### Films that contain silicon: calculated band gap, ionisation energy and electron affinity

The table below lists the band gap, ionisation energy and electron affinity of 8 films that contain silicon, all calculated with PBE in CP2K. Structural relaxation had been carried out with PBEsol before the properties were calculated.

| crystal | crystal structure | film | band gap (eV) | ionisation energy (eV) | electron affinity (eV) |
|---|---|---|---|---|---|
| Si2GeC(100) | Pmn2_1 | 6.7 Å | 0.4 | 4.967 | 4.606 |
| SiGe2Sn(11-20) | R3m | 4.1 Å, H-capped | 2.0 | 5.037 | 3.068 |
| Si4Br(111) | – | 13 Å, H-capped, Br at the surface | 0.9 | 5.272 | 4.367 |
| SiGeO4(001) | C2 | 19.0 Å | 2.8 | 8.222 | 5.410 |
| SiS2(110) | I-42d | 7.8 Å | 2.3 | 6.706 | 4.388 |
| Si4GeC(100) | Imm2 | 3.6 Å | 0.3 | 4.378 | 4.061 |
| Si4F(111) | – | 13 Å, H-capped, F at the surface | 0.9 | 6.607 | 5.686 |
| SnSiO4(110) | C222_1 | 10.2 Å | 2.5 | 8.581 | 6.106 |

Among all entries, the largest band gap is found for SiGeO4(001) and the smallest band gap for Si4GeC(100), with values of 2.8 eV and 0.3 eV respectively. The band gap and the ionisation energy broadly rise together. Where the band gap is larger, the ionisation energy is usually higher too. The trend does not hold for every pair. For SiGe2Sn(11-20) the band gap is 2.0 eV, larger than the 0.9 eV of Si4F(111), but the ionisation energy of SiGe2Sn(11-20) is 5.037 eV, which is lower than the 6.607 eV found for Si4F(111).